A table of defect formation energy and maximum shift of a host atom for hydrogen interstitials in crystals that contain sulfur

This table gathers defect formation energy and maximum shift of a host atom for 9 hydrogen interstitials in crystals that contain sulfur. All of them came from PBE+D3(BJ) calculations run in VASP 6.6.1.

| crystal | crystal structure | defect | defect formation energy (eV) | max. shift of a host atom (Å) |
|---|---|---|---|---|
| SnSeS | P3m1 | H interstitial, cell of 37 atoms | 0.6 | 0.4 |
| TiS2 | CdI2 type | H interstitial, cell of 28 atoms | 0.2 | 0.1 |
| GeSn3Se6S2 | P-3m1 | H interstitial, cell of 37 atoms | 0.5 | 0.2 |
| ZrHf3S8 | P-3m1 | H interstitial, cell of 37 atoms | 0.8 | 0.1 |
| ZrSn3S8 | C2/m | H interstitial, cell of 25 atoms | 0.1 | 0.2 |
| HfTiSe2S2 | P-3m1 | H interstitial, cell of 25 atoms | 0.2 | 0.1 |
| PtSeS | P-3m1 | H interstitial, cell of 25 atoms | 0.7 | 0.5 |
| Sb8Se5S7 | Pm | H interstitial, cell of 41 atoms | 0.8 | 0.2 |
| HfS2 | CdI2 type | H interstitial, cell of 28 atoms | 0.8 | 0.1 |

The maximum shifts of a host atom did not follow the defect formation energies in any evident way. The defects were neutral, and their energies referred to atoms exchanged with the pure elements.